Values of defect formation energy, maximum gap near the Fermi level and outward shift of the neighbours for a set of point defects in crystals that contain sulfur

Below are the defect formation energy, maximum gap near the Fermi level and outward shift of the neighbours of 15 point defects in crystals that contain sulfur, all calculated with PBE in the unnamed plane-wave code.

```
crystal       crystal structure                                                                 defect  defect formation energy (eV)  max. gap near the Fermi level (eV)  mean outward shift of neighbours (Å)
GaCuSeS                      Cc  S vacancy, +0.75% biaxial strain in the (001) plane, cell of 31 atoms                         2.530                                 0.6                                  0.12
Sc4SeS5                       –                       S vacancy (site 3 of 5), sheet, cell of 29 atoms                         2.440                                 1.4                                  0.09
WS2                           –                                     W vacancy, sheet, cell of 35 atoms                         6.517                                 0.7                                  0.06
Ga2TeS2                  I4_1md                                            S vacancy, cell of 39 atoms                         2.180                                 1.5                                  0.06
MgCdSeS                    P3m1                                           Mg vacancy, cell of 35 atoms                         5.100                                 1.6                                  0.04
Pt4Se7S                       –               Pt-on-Se antisite (site 1 of 5), sheet, cell of 24 atoms                         1.977                                 1.2                                  0.00
WMoS4                         –                              W-on-Mo antisite, sheet, cell of 36 atoms                         0.191                                 1.7                                  0.00
Sn2SeS3                       –                              S-on-Se antisite, sheet, cell of 36 atoms                        -0.096                                 1.3                                  0.00
Sc3BiTe3Se2S                  –            Se vacancy (next to 2 Bi and 4 Sc), sheet, cell of 19 atoms                         2.985                                 0.3                                  0.00
MgCdS2                     P3m1                                           Cd vacancy, cell of 35 atoms                         4.234                                 1.9                                 -0.01
Be3CdTe2S2                  R3m                             Te vacancy (site 2 of 2), cell of 31 atoms                         4.210                                 0.3                                 -0.08
Cd2SeS                       Pm                       S-on-Se antisite (site 4 of 4), cell of 32 atoms                        -0.060                                 0.8                                 -0.08
CdHgS2                       Cm                             Hg vacancy (site 2 of 3), cell of 35 atoms                         2.638                                 0.5                                 -0.11
SnSeS                         –       S-on-Sn antisite (next to 2 S and 4 Se), sheet, cell of 36 atoms                         2.438                                 0.9                                 -0.12
La4MgS6O                 P6_3mc                     Mg-on-La antisite (10-fold site), cell of 24 atoms                         4.239                                 2.6                                 -0.31
```

No clear link shows up between the maximum gap near the Fermi level and the outward shift of the neighbours in this set. Averaged over the 3 crystals that contain magnesium, the maximum gap near the Fermi level comes to 2.0 eV. For the rest it is 0.9 eV.

The defects are neutral, and their energies are for atoms exchanged with the pure elements.